## Computed effective electron mass and band gap of selected crystals that contain zinc

This table collects calculated effective electron mass and band gap for 11 crystals that contain zinc, obtained with r2SCAN in VASP 6.6.1.

| crystal | structure | electron mass (mₑ) | band gap (eV) |
|---|---|---|---|
| Zn5Te4Se | Cm | 0.1 | 1.640 |
| Zn3CdTeSe2S | Pmm2 | 0.1 | 1.360 |
| Mg3Zn5CdSe9 | P31m | 0.1 | 1.961 |
| Mg3Zn5Te8 | Pm | 0.1 | 2.069 |
| CaZnHgS3 | P3m1 | 0.2 | 1.159 |
| ZnGa2Se4 | I-4 | 0.2 | 2.025 |
| Zn4SeS3 | Cm | 0.2 | 2.355 |
| MgZn2CdS4 | I-42m | 0.2 | 2.623 |
| HfZnAl2N4 | Pm | 0.3 | 2.936 |
| Mg3ZnS4 | C2/m | 0.4 | 2.248 |
| ZnCdC2N4 | R-3m | 0.7 | 2.676 |

Crystals with a larger band gap mostly have a larger effective electron mass as well. An exception is Mg3Zn5Te8, whose band gap of 2.069 eV is larger than that of CaZnHgS3 (1.159 eV), while its effective electron mass, 0.1 mₑ, is smaller than that of CaZnHgS3, 0.2 mₑ. Another exception is found for MgZn2CdS4. With 2.623 eV, its band gap is larger than the 2.248 eV of Mg3ZnS4, but its effective electron mass (0.2 mₑ) is smaller than that of Mg3ZnS4 (0.4 mₑ). The band gap of HfZnAl2N4, 2.936 eV, is the largest value in the table, and that of CaZnHgS3, 1.159 eV, is the smallest. On average, the band gap is 1.690 eV for the 3 crystals that contain tellurium and 2.248 eV for the rest. Some of the crystals considered here exist only on paper, and the calculations do not show whether all of them can be made.